We calculated the electron affinity and band gap of 20 films that contain oxygen with HSE06@PBE. The calculations were run in GPAW 26.7.0, and the results are collected in the table below. Before these calculations, the structures had been relaxed with another method, PBE.

| crystal | crystal structure | film | electron affinity (eV) | band gap (eV) |
|---|---|---|---|---|
| HfSiO4(110) | I4_1/amd | 11.7 Å | 2.91 | 6.268 |
| SiO2(110) | rutile | 15.0 Å | 3.47 | 5.815 |
| ZrSiO4(100) | I-4m2 | 3.8 Å | 3.06 | 5.503 |
| ZrGeO4(001) | I4_1/a | 8.0 Å | 3.32 | 5.490 |
| ZrO2(100) | P4_2/nmc | 7.2 Å | 1.81 | 5.397 |
| Al2O3(010) | Pnnm | 9.7 Å | 3.90 | 4.905 |
| Ga2Ge2O7(001) | C2/c | 13.9 Å | 4.29 | 4.444 |
| Na4ZrCO6(100) | C2 | 9.3 Å | 1.28 | 4.352 |
| ZnBe3O4(010) | Amm2 | 17.0 Å | 3.73 | 4.179 |
| NaNO2(010) | Imm2 | 11.0 Å | 3.60 | 3.969 |
| HfSnO4(001) | P2/c | 7.9 Å | 3.45 | 3.831 |
| Li2TaSbO6(11-20) | R-3 | 7.8 Å | 4.69 | 3.815 |
| Ga2O3(100) | C2/m | 12.1 Å | 4.75 | 3.649 |
| Cd2As2O7(110) | C2/m | 5.6 Å | 5.20 | 3.629 |
| AlBiO3(11-20) | R3c | 10.8 Å | 3.12 | 3.558 |
| SnO2(110) | I-42d | 10.3 Å | 5.93 | 3.150 |
| InHO2(100) | Pmn2_1 | 6.7 Å | 4.92 | 3.131 |
| SrSnO3(001) | Pnma | 8.7 Å | 4.58 | 2.599 |
| MgZnCdO3(11-20) | P3m1 | 8.4 Å | 4.23 | 2.567 |
| GeSnO4(100) | Pmn2_1 | 7.7 Å | 6.11 | 1.921 |

The electron affinity and the band gap tend to run in opposite directions here. Where the electron affinity is larger, the band gap is mostly smaller. Compare Ga2Ge2O7(001) with AlBiO3(11-20): the electron affinity of Ga2Ge2O7(001) is larger (4.29 eV against 3.12 eV), while its band gap is larger (4.444 eV against 3.558 eV). This runs against the tendency. A similar electron affinity does not guarantee a similar band gap. For Ga2Ge2O7(001) and MgZnCdO3(11-20) the electron affinity is 4.29 eV and 4.23 eV, while the band gap is 4.444 eV and 2.567 eV.